## Results for crystals of space group P4mm: volume per atom and band gap

We calculate the volume per atom and band gap of 14 crystals of space group P4mm with SCAN in VASP, and the table below gives the results. We add the mean atomic mass from the formula. It is not a result of the calculations.

```
crystal,mean atomic mass (u),volume per atom (Å³),band gap (eV)
LiNbO3,29.6,12.80,2.2
Sr2ZrTiO6,41.0,13.16,2.3
Ba3ZrTi2O9,49.5,13.48,2.2
TiAlCoAg,60.4,14.02,0.0
SrHfO3,62.8,13.71,4.3
TiTaNbCo9,71.0,11.39,0.0
WMoSi2Ge2,80.2,14.07,0.0
CoPtSiGe,88.7,13.29,0.0
BaPd2GeP,90.8,20.27,0.0
Zn2PbSbP,98.1,24.61,0.0
InCuSn,99.0,20.62,0.0
BaPd2SbP,100.6,23.30,0.0
Zn2PbBiP,115.6,25.25,0.0
Hf2CdAg,144.3,19.93,0.0
```

Crystals with a larger volume per atom mostly have a higher mean atomic mass as well. The tendency does not hold for Zn2PbSbP and Hf2CdAg. Although Zn2PbSbP has the larger volume per atom of the two, 24.61 Å³ against 19.93 Å³, its mean atomic mass of 98.1 u is lower than the 144.3 u of Hf2CdAg. The comparison of Ba3ZrTi2O9 with TiTaNbCo9 gives a further exception. Although Ba3ZrTi2O9 has the larger volume per atom, with 13.48 Å³ against 11.39 Å³, its mean atomic mass (49.5 u) is lower than the value for TiTaNbCo9 (71.0 u). Of all entries, Zn2PbBiP shows the largest volume per atom (25.25 Å³) and TiTaNbCo9 the smallest volume per atom (11.39 Å³). The volume per atom of BaPd2GeP is 20.27 Å³ and that of Hf2CdAg is 19.93 Å³, almost the same, yet the mean atomic mass differs clearly, 90.8 u against 144.3 u.